### Computed maximum shift of a host atom and outward shift of the neighbours across germanium vacancies

We ran PET-OMat-S calculations in UPET for 11 germanium vacancies. The table gives the resulting maximum shift of a host atom and outward shift of the neighbours for each of them.

| crystal | crystal structure | defect | max. shift of a host atom (Å) | mean outward shift of neighbours (Å) |
|---|---|---|---|---|
| Ge2Sn | P3m1 | Ge vacancy (next to 4 Ge), cell of 23 atoms | 2.1 | -0.59 |
| Ge4SnC | P3m1 | Ge vacancy (next to 4 Ge), cell of 23 atoms | 1.9 | -0.60 |
| Si7Ge5 | P3m1 | Ge vacancy (site 4 of 5), cell of 35 atoms | 0.6 | -0.36 |
| GePb | zinc blende | Ge vacancy, cell of 31 atoms | 0.5 | -0.46 |
| SiGe | Pmm2 | Ge vacancy (next to 1 Ge and 3 Si), cell of 31 atoms | 0.4 | -0.33 |
| MgZnGeO4 | I2_12_12_1 | Ge vacancy, cell of 27 atoms | 0.4 | 0.19 |
| Si5Ge3 | Pmm2 | Ge vacancy (site 1 of 2), +1.5% biaxial strain in the (001) plane, cell of 31 atoms | 0.4 | -0.30 |
| GeBiSbTe4 | – | Ge vacancy, sheet, cell of 27 atoms | 0.2 | -0.18 |
| Si3Ge5 | P3m1 | Ge vacancy (site 3 of 5), cell of 31 atoms | 0.2 | -0.19 |
| HfFeGe | P-62m | Ge vacancy (next to 3 Fe and 6 Hf), cell of 26 atoms | 0.2 | -0.08 |
| NaAlGe | P4/nmm | Ge vacancy, cell of 23 atoms | 0.1 | -0.10 |

- Crystals with a larger maximum shift of a host atom mostly have a smaller outward shift of the neighbours, though the trend is not strict.
- Compare the Ge vacancy in MgZnGeO4 with the Ge vacancy in GeBiSbTe4: the maximum shift of a host atom is larger for the Ge vacancy in MgZnGeO4 (0.4 Å against 0.2 Å), while the outward shift of the neighbours is larger (0.19 Å against -0.18 Å).
- The outward shift of the neighbours spans from -0.60 Å for the Ge vacancy in Ge4SnC up to 0.19 Å for the Ge vacancy in MgZnGeO4.